Density, formation energy and volume per atom of crystals of space group Pmmm

The table lists the density, formation energy and volume per atom of 17 crystals of space group Pmmm, calculated with PBEsol in GPAW.

```json
[
  {"crystal": "CsLaSi4", "density (g/cm³)": 3.9, "formation energy (eV/atom)": -0.261, "volume per atom (Å³)": 27.132},
  {"crystal": "Ge3SnS4", "density (g/cm³)": 4.8, "formation energy (eV/atom)": -0.318, "volume per atom (Å³)": 20.149},
  {"crystal": "HfTi7Si8", "density (g/cm³)": 5.3, "formation energy (eV/atom)": -0.594, "volume per atom (Å³)": 14.542},
  {"crystal": "HfSi3O8", "density (g/cm³)": 5.9, "formation energy (eV/atom)": -2.722, "volume per atom (Å³)": 9.225},
  {"crystal": "GeSnO4", "density (g/cm³)": 6.5, "formation energy (eV/atom)": -1.685, "volume per atom (Å³)": 10.853},
  {"crystal": "ZrMo7Si8", "density (g/cm³)": 7.1, "formation energy (eV/atom)": -0.166, "volume per atom (Å³)": 14.495},
  {"crystal": "WMoB8", "density (g/cm³)": 7.2, "formation energy (eV/atom)": -0.187, "volume per atom (Å³)": 8.416},
  {"crystal": "TiNbGe2", "density (g/cm³)": 7.4, "formation energy (eV/atom)": -0.427, "volume per atom (Å³)": 15.985},
  {"crystal": "Zr2HfTaSi4", "density (g/cm³)": 8.0, "formation energy (eV/atom)": -0.523, "volume per atom (Å³)": 16.871},
  {"crystal": "NbV2WGe8", "density (g/cm³)": 8.9, "formation energy (eV/atom)": -0.232, "volume per atom (Å³)": 14.892},
  {"crystal": "ZnCu3", "density (g/cm³)": 8.9, "formation energy (eV/atom)": -0.059, "volume per atom (Å³)": 11.893},
  {"crystal": "Al3CuPtIr", "density (g/cm³)": 9.1, "formation energy (eV/atom)": -0.395, "volume per atom (Å³)": 16.125},
  {"crystal": "AlCu2Au", "density (g/cm³)": 10.6, "formation energy (eV/atom)": -0.195, "volume per atom (Å³)": 13.704},
  {"crystal": "Ta2NbWGe8", "density (g/cm³)": 10.8, "formation energy (eV/atom)": -0.262, "volume per atom (Å³)": 15.646},
  {"crystal": "Ta3Nb5", "density (g/cm³)": 11.9, "formation energy (eV/atom)": -0.003, "volume per atom (Å³)": 17.552},
  {"crystal": "Ta3Nb4W", "density (g/cm³)": 13.2, "formation energy (eV/atom)": -0.007, "volume per atom (Å³)": 17.284},
  {"crystal": "Ta3NbW4", "density (g/cm³)": 17.2, "formation energy (eV/atom)": -0.074, "volume per atom (Å³)": 16.525}
]
```

Sorted by volume per atom, the crystals show no systematic order in formation energy. CsLaSi4 has the largest volume per atom in the table (27.132 Å³). The smallest volume per atom is found for WMoB8 (8.416 Å³).